Crystals that contain zirconium and their mean nearest-neighbour distance and formation energy

Calculations with CP2K 2026.2 at the LDA level furnish the mean nearest-neighbour distance and formation energy of the 16 crystals that contain zirconium collected in the following table. It should be borne in mind that the mean atomic mass follows from the formula rather than from the calculations.

| crystal | mean nearest-neighbour distance (Å) | formation energy (eV/atom) | mean atomic mass (u) |
|---|---|---|---|
| ZrI5 (Cmcm) | 2.9870 | -1.08 | 121 |
| ZrTe2 (Pa-3) | 2.8862 | -0.63 | 115 |
| ZrMoTe8 (P422) | 2.8415 | -0.33 | 121 |
| Zr2Al (P6_3/mmc) | 2.8193 | -0.39 | 70 |
| Zr3GeSn2 (Cm) | 2.7725 | -0.52 | 97 |
| ZrAl (Cmcm) | 2.7186 | -0.49 | 59 |
| ZrS2 (fluorite) | 2.6594 | -1.52 | 52 |
| ZrSi (rock salt) | 2.6503 | -0.77 | 60 |
| ZrGa (Pnma) | 2.6299 | -0.72 | 80 |
| ZrMoS4 (P-6m2) | 2.4632 | -1.26 | 53 |
| ZrTiSn2S8 (P2) | 2.4469 | -1.00 | 53 |
| Zr4AlInN2 (P-6m2) | 2.4272 | -1.39 | 67 |
| Zr2CO (R-3m) | 2.2673 | -2.05 | 53 |
| MgZr2O5 (Cmcm) | 2.0113 | -3.51 | 36 |
| MgZrO3 (P4mm) | 2.0070 | -3.03 | 33 |
| MgZrTiO5 (Cmc2_1) | 1.9323 | -3.39 | 30 |

On the whole, crystals with a larger mean nearest-neighbour distance also have a higher formation energy, though the tendency is not without exceptions. Compare ZrI5 with ZrAl. With 2.9870 Å against 2.7186 Å, ZrI5 has a larger mean nearest-neighbour distance, yet its formation energy of -1.08 eV/atom is lower than the -0.49 eV/atom of ZrAl.

Likewise, ZrS2 has a larger mean nearest-neighbour distance than ZrTiSn2S8 (2.6594 Å and 2.4469 Å respectively), but the formation energy of ZrS2, at -1.52 eV/atom, is lower than that of ZrTiSn2S8, at -1.00 eV/atom. No crystal in the table exceeds ZrMoTe8 in formation energy (-0.33 eV/atom), and none falls below MgZr2O5 (-3.51 eV/atom). A mean formation energy of -3.31 eV/atom is found for the 3 crystals that contain magnesium, and one of -0.93 eV/atom for the remaining crystals.